Below you will find band gap, electron affinity and ionisation energy of 10 films with (100) faces. The numbers come from PBE calculations run in CP2K. Before these calculations, the structures were relaxed with a different method, PBEsol.

```
crystal         crystal structure             film  band gap (eV)  electron affinity (eV)  ionisation energy (eV)
BaSrHf2O6(100)              I-42m           11.6 Å           3.75                   2.178                   5.930
AlInO3(100)                  C2/m            6.3 Å           2.65                   4.141                   6.786
KLaTi2O6(100)               I-42m            8.2 Å           2.33                   3.732                   6.057
Zn2CdTe3(100)               I-4m2           11.0 Å           1.55                   3.538                   5.090
SiGe4Sn(100)                 Imm2  4.1 Å, H-capped           1.50                   3.365                   4.869
SiGe2Sn(100)               Pmn2_1  6.2 Å, H-capped           1.37                   3.316                   4.683
Al2In2S5O(100)                 C2           13.6 Å           0.97                   4.795                   5.764
Al2GaAs2P(100)               Imm2            9.9 Å           0.78                   4.499                   5.277
HfVO4(100)                   Cmmm            6.5 Å           0.57                   5.816                   6.387
Sc3Al2N5(100)                C2/m           17.7 Å           0.34                   4.646                   4.981
```

In most cases a larger electron affinity goes along with a smaller band gap. AlInO3(100) and SiGe2Sn(100) are a case where it does not hold. AlInO3(100) has 4.141 eV for electron affinity and SiGe2Sn(100) has 3.316 eV, yet the band gap of AlInO3(100) is larger, at 2.65 eV against 1.37 eV.